### Calculated elastic constant C33, effective hole mass and formation energy of crystals that contain tellurium

Listed below are 10 crystals that contain tellurium together with their elastic constant C33, effective hole mass and formation energy. Each value comes from a calculation with PBEsol in GPAW 26.7.0.

| crystal | C33 (GPa) | hole mass (mₑ) | formation energy (eV/atom) |
|---|---|---|---|
| AlCuTe2 (I-42d) | 80 | 0.229 | -0.30 |
| Cd5Te4Se (R3m) | 71 | 0.127 | -0.41 |
| Zn5Te4Se (I-4) | 74 | 0.191 | -0.45 |
| LiBiTe2 (R-3m) | 50 | 0.899 | -0.51 |
| Zn3TeSe2 (I-4m2) | 81 | 0.201 | -0.56 |
| Mg3TeSe2 (I-4m2) | 51 | 0.745 | -1.07 |
| Mg4TeSe3 (P3m1) | 63 | 0.499 | -1.10 |
| LiY3Te2S3 (P-62m) | 46 | 0.598 | -1.30 |
| Ca2MgTe3 (P-3m1) | 73 | 0.331 | -1.36 |
| Na2TeO3 (P-3) | 59 | 2.907 | -1.50 |

The elastic constant C33 and the effective hole mass mostly move in opposite directions. A crystal with a higher elastic constant C33 usually has a smaller effective hole mass. Compare AlCuTe2 and Cd5Te4Se: the elastic constant C33 is higher for AlCuTe2 (80 GPa as opposed to 71 GPa), yet the effective hole mass of AlCuTe2 is larger, at 0.229 mₑ against 0.127 mₑ. Of the crystals in the table, Zn3TeSe2 has the highest elastic constant C33, at 81 GPa, and LiY3Te2S3 has the lowest, at 46 GPa.